For 12 films with (010) faces, the surface energy and mean nearest-neighbour distance were computed at the EAM level in LAMMPS and are listed here.

| crystal | crystal structure | film | surface energy (J/m²) | mean nearest-neighbour distance (Å) |
|---|---|---|---|---|
| W3Mo(010) | P2_1/m | 6.7 Å | 2.462 | 2.7145 |
| TaWMo2(010) | Cmm2 | 4.6 Å | 2.214 | 2.7056 |
| W4Mo(010) | Fmmm | 6.8 Å | 2.487 | 2.7183 |
| TaW2Mo(010) | Cmm2 | 6.8 Å | 2.328 | 2.7331 |
| TaW(010) | Cmmm | 11.6 Å | 2.262 | 2.7627 |
| AgAuPt2(010) | C2/m | 4.2 Å | 1.866 | 2.6325 |
| CoNiCu(010) | Imm2 | 5.4 Å | 1.821 | 2.5031 |
| TaMo(010) | Cmmm | 13.8 Å | 2.153 | 2.7545 |
| FeCo(010) | Cmmm | 6.1 Å | 1.782 | 2.4301 |
| TiMo(010) | Cmmm | 11.7 Å | 1.757 | 2.7567 |
| WMo2(010) | Fmmm | 6.7 Å | 2.306 | 2.7115 |
| TiW7(010) | Cmmm | 11.2 Å | 2.394 | 2.7323 |

Sorting the crystals by mean nearest-neighbour distance did not bring the surface energy into any clear order.